The table lists the change in volume per atom and substitution energy of 12 zinc-doped crystals that contain nitrogen, calculated with r2SCAN in the unnamed code.

| crystal | crystal structure | defect | change in volume (%) | substitution energy (eV) |
|---|---|---|---|---|
| AlGaB4N6 | Cm | Zn-doped, cell of 72 atoms | 0.200 | 4.4 |
| Al3InN4 | P3m1 | Zn-doped, cell of 32 atoms | 0.891 | 4.5 |
| NbN | NiAs type | Zn-doped, cell of 36 atoms | -0.224 | 3.4 |
| Ge3N4 | P6_3/m | Zn-doped, cell of 42 atoms | 1.165 | 3.4 |
| AlBN2 | Pmc2_1 | Zn-doped, cell of 64 atoms | 2.086 | 3.6 |
| MoN | P6_3mc | Zn-doped, cell of 48 atoms | 0.019 | 1.5 |
| GaAlN2 | Cm | Zn-doped, cell of 36 atoms | 0.300 | 2.8 |
| AlIn3N4 | Pm | Zn-doped, cell of 32 atoms | 0.949 | 4.2 |
| YAlInN3 | P3m1 | Zn-doped, cell of 54 atoms | 0.630 | 3.4 |
| Si3N4 | P31c | Zn-doped, cell of 28 atoms | 2.625 | 6.6 |
| CdCN2 | R-3m | Zn-doped, cell of 32 atoms | -2.610 | -0.1 |
| Al3GaP2N2 | P3m1 | Zn-doped, cell of 32 atoms | -0.755 | 0.3 |

The change in volume per atom and the substitution energy tend to rise together: a larger change in volume per atom usually comes with a higher substitution energy. Zn-doped Ge3N4 and Zn-doped AlGaB4N6 go against this tendency. Zn-doped Ge3N4 has the larger change in volume per atom (1.165 % against 0.200 %), yet its substitution energy is lower: 3.4 eV against 4.4 eV. Zn-doped AlBN2 and Zn-doped Al3InN4 also go against the tendency. With 2.086 %, Zn-doped AlBN2 has a larger change in volume per atom than Zn-doped Al3InN4 with 0.891 %. Its substitution energy is nevertheless lower: 3.6 eV against 4.5 eV. Zn-doped Si3N4 has the highest substitution energy in the table, 6.6 eV, and Zn-doped CdCN2 has the lowest substitution energy, -0.1 eV. The defects are neutral. Their energies refer to atoms exchanged with the pure elements.